### Point defects in crystals that contain nitrogen, with calculated defect formation energy and gap between filled and empty levels

Values of defect formation energy and gap between filled and empty levels for 10 point defects in crystals that contain nitrogen. They were calculated in Quantum ESPRESSO with PBEsol.

```
crystal	crystal structure	defect	defect formation energy (eV)	gap between filled and empty levels (eV)
Al3Ga2InN6	P3m1	In-on-Al antisite (site 1 of 3), cell of 36 atoms	3.016	0.96
Sc2AlN3	P-3m1	Sc-on-Al antisite, cell of 24 atoms	-1.258	0.08
YSc2In2N5	R-3m	N vacancy (next to 6 Sc), cell of 29 atoms	4.029	0.00
Sc3InN4	I4/mmm	Sc-on-In antisite, cell of 32 atoms	-4.822	0.41
AlGaIn2N4	I-4	Ga-on-In antisite (site 1 of 2), cell of 32 atoms	-0.829	0.99
ScGaN2	R-3m	Sc vacancy, cell of 27 atoms	8.690	0.00
Al4GaInN6	P3m1	N vacancy (site 2 of 6), cell of 35 atoms	5.665	0.00
YInN2	R-3m	N vacancy, cell of 27 atoms	3.010	0.00
AlGa4In3N8	Pm	Al-on-Ga antisite (site 2 of 4), cell of 32 atoms	-1.579	0.79
ZrCdN2	R-3m	Cu interstitial, cell of 29 atoms	3.344	0.00
```

For the In-on-Al antisite in Al3Ga2InN6 and the N vacancy in YInN2, the defect formation energy is close (3.016 eV, 3.010 eV). The gap between filled and empty levels is 0.96 eV for the In-on-Al antisite in Al3Ga2InN6 and 0.00 eV for the N vacancy in YInN2. A higher defect formation energy mostly goes with a smaller gap between filled and empty levels in this table.

Compare the In-on-Al antisite in Al3Ga2InN6 with the Sc-on-Al antisite in Sc2AlN3. The In-on-Al antisite in Al3Ga2InN6 has the higher defect formation energy (3.016 eV against −1.258 eV), but its gap between filled and empty levels is larger (0.96 eV against 0.08 eV). The Ga-on-In antisite in AlGaIn2N4 and the Sc-on-In antisite in Sc3InN4 also break the trend. The Ga-on-In antisite in AlGaIn2N4 has the higher defect formation energy (−0.829 eV against −4.822 eV), but its gap between filled and empty levels of 0.99 eV is larger than the 0.41 eV of the Sc-on-In antisite in Sc3InN4. The energies listed assume neutral defects and the pure elements as the source and sink of atoms.